# Results for crystals of space group P3m1: elastic constant C44 and Poisson's ratio

Calculated elastic constant C44 and Poisson's ratio for 10 crystals of space group P3m1 are tabulated here. Method: PBEsol, program: SIESTA 5.4.2.

```
crystal    C44 (GPa)  Poisson's ratio
AlGa2SbP2       35.0             0.27
Al3SbP2         32.8             0.27
MgSnPbTe3       34.7             0.27
Zn2TeSe         18.8             0.33
Zn2SeS          22.8             0.33
MgZnO2          44.0             0.36
ZnHgS2          15.6             0.38
Cd2SeS          12.7             0.38
CdHgSeS         10.8             0.40
Hg2SeS           9.8             0.41
```

Crystals with a higher elastic constant C44 mostly have a lower Poisson's ratio. MgZnO2 and Al3SbP2 run against this: MgZnO2 has the higher elastic constant C44 (44.0 GPa against 32.8 GPa), yet its Poisson's ratio is higher, 0.36 against 0.27. MgZnO2 has the highest elastic constant C44 (44.0 GPa), Hg2SeS the lowest (9.8 GPa).